**Computed ionisation energy, band gap and electron affinity across films with (11-20) faces**

Each of the 10 films with (11-20) faces in the table was calculated with rVV10 in VASP 6.6.1, and the columns give the resulting ionisation energy, band gap and electron affinity. A prior relaxation with PBEsol provided the crystal structures for these calculations.

| crystal | crystal structure | film | ionisation energy (eV) | band gap (eV) | electron affinity (eV) |
|---|---|---|---|---|---|
| Ti2SiO3(11-20) | – | 8 Å, Si at the surface | 4.284 | 0.4 | 3.9 |
| YAlInN3(11-20) | P3m1 | 9.7 Å | 3.972 | 0.5 | 3.5 |
| ZnPbPN(11-20) | P3m1 | 3.8 Å | 5.484 | 0.5 | 5.0 |
| Li2SnN2(11-20) | P-3m1 | 9.8 Å | 4.557 | 0.8 | 3.8 |
| In4BiSbP2(11-20) | – | 9 Å, Bi at the surface | 4.688 | 0.8 | 3.9 |
| GaAuTeSe(11-20) | R3m | 8.6 Å | 5.189 | 0.8 | 4.4 |
| MgS2(11-20) | R-3m | 7.9 Å | 5.337 | 1.2 | 4.1 |
| CuCl(11-20) | wurtzite | 7.5 Å | 5.435 | 1.3 | 4.1 |
| LiTaO3(11-20) | R3c | 7.7 Å | 7.143 | 3.1 | 4.0 |
| Al2O3(11-20) | R3m | 9.1 Å | 6.846 | 3.2 | 3.6 |

Crystals with a higher ionisation energy mostly have a larger band gap as well, though not without exception. ZnPbPN(11-20) has a higher ionisation energy than Li2SnN2(11-20) (5.484 eV against 4.557 eV), yet its band gap is smaller: 0.5 eV against 0.8 eV. Of all entries, Al2O3(11-20) has the largest band gap, 3.2 eV, and Ti2SiO3(11-20) the smallest, 0.4 eV. For the 3 crystals that contain oxygen, the mean band gap comes to 2.2 eV. The remaining crystals average 0.8 eV.